### Distance to the site's neighbours and change in volume per atom of point defects in crystals that contain platinum

The distance to the site's neighbours and change in volume per atom given here for 11 point defects in crystals that contain platinum are results of PBEsol calculations run in Quantum ESPRESSO.

```json
[
  {"crystal": "Ga2Pt", "crystal structure": "antifluorite", "defect": "Au-doped, cell of 24 atoms", "mean distance to neighbours (Å)": 2.6267, "change in volume (%)": 0.79},
  {"crystal": "TiPtSn", "crystal structure": "half-Heusler", "defect": "Hf-doped, cell of 24 atoms", "mean distance to neighbours (Å)": 2.6986, "change in volume (%)": 1.03},
  {"crystal": "Al2Cu4Pt", "crystal structure": "R3m", "defect": "6.25% Cd", "mean distance to neighbours (Å)": 2.7153, "change in volume (%)": 2.26},
  {"crystal": "NiPtSi2", "crystal structure": "P4mm", "defect": "12.5% Pb", "mean distance to neighbours (Å)": 2.7852, "change in volume (%)": 3.95},
  {"crystal": "Pt", "crystal structure": "hcp", "defect": "Ru-doped, cell of 36 atoms", "mean distance to neighbours (Å)": 2.7440, "change in volume (%)": -0.34},
  {"crystal": "ZrPtSi", "crystal structure": "Pnma", "defect": "25% Ir", "mean distance to neighbours (Å)": 2.4534, "change in volume (%)": -0.46},
  {"crystal": "PtGeO3", "crystal structure": "Cc", "defect": "25% Ga", "mean distance to neighbours (Å)": 2.0106, "change in volume (%)": -0.62},
  {"crystal": "PtSn", "crystal structure": "NiAs type", "defect": "Bi-doped, cell of 32 atoms", "mean distance to neighbours (Å)": 2.8164, "change in volume (%)": 0.80},
  {"crystal": "LaPt5", "crystal structure": "P6/mmm", "defect": "25% Ba", "mean distance to neighbours (Å)": 3.3791, "change in volume (%)": 0.89},
  {"crystal": "PtRu3", "crystal structure": "P-6m2", "defect": "16.7% Ag, −1% biaxial strain in the (0001) plane", "mean distance to neighbours (Å)": 2.7721, "change in volume (%)": 2.74},
  {"crystal": "PtP2", "crystal structure": "Pa-3", "defect": "Ni-doped, cell of 24 atoms", "mean distance to neighbours (Å)": 2.3007, "change in volume (%)": -1.63}
]
```

The largest change in volume per atom in the table belongs to NiPtSi2 with 12.5% Pb, at 3.95 %, and the smallest to Ni-doped PtP2, at −1.63 %. In general, the change in volume per atom is larger where the distance to the site's neighbours is larger. An exception appears when Bi-doped PtSn is compared with Al2Cu4Pt with 6.25% Cd. With a distance to the site's neighbours of 2.8164 Å against 2.7153 Å, Bi-doped PtSn has the larger distance to the site's neighbours, while its change in volume per atom (0.80 %) is smaller than that of Al2Cu4Pt with 6.25% Cd (2.26 %). The distance to the site's neighbours is almost equal for Ru-doped Pt and PtRu3 with 16.7% Ag, at 2.7440 Å and 2.7721 Å. Their changes in volume per atom differ clearly, at −0.34 % and 2.74 %.